The calculations used revPBE as implemented in GPAW 26.7.0. They were carried out for 8 films with (11-20) faces. The table gives the resulting ionisation energy and minimum direct gap. The crystal structures had been relaxed with PBE before these calculations.

```
crystal         crystal structure   film  ionisation energy (eV)  minimum direct gap (eV)
GaAlSb2(11-20)                R3m  8.8 Å                     4.5                     1.12
MgZnO2(11-20)                P3m1  6.6 Å                     5.6                     2.29
GaInP2(11-20)                P3m1  6.1 Å                     5.5                     1.45
NaBiSeS(11-20)                R3m  6.2 Å                     4.6                     0.78
ZnCdSeS(11-20)               P3m1  6.2 Å                     5.9                     2.11
Ag2BrCl(11-20)               R-3m  8.1 Å                     5.7                     1.24
KNaCl2(11-20)                R-3m  4.3 Å                     6.0                     4.51
BN(11-20)                wurtzite  7.7 Å                     6.5                     4.28
```

No crystal in the table exceeds the ionisation energy of BN(11-20), which is 6.5 eV. None falls below that of GaAlSb2(11-20), which is 4.5 eV. The minimum direct gap and the ionisation energy tend to rise together. This holds for most, though not necessarily all, entries. An exception appears with GaAlSb2(11-20) and NaBiSeS(11-20). With 1.12 eV, GaAlSb2(11-20) has the larger minimum direct gap, while NaBiSeS(11-20) has 0.78 eV. The ionisation energy of GaAlSb2(11-20), 4.5 eV, is lower than the 4.6 eV of NaBiSeS(11-20).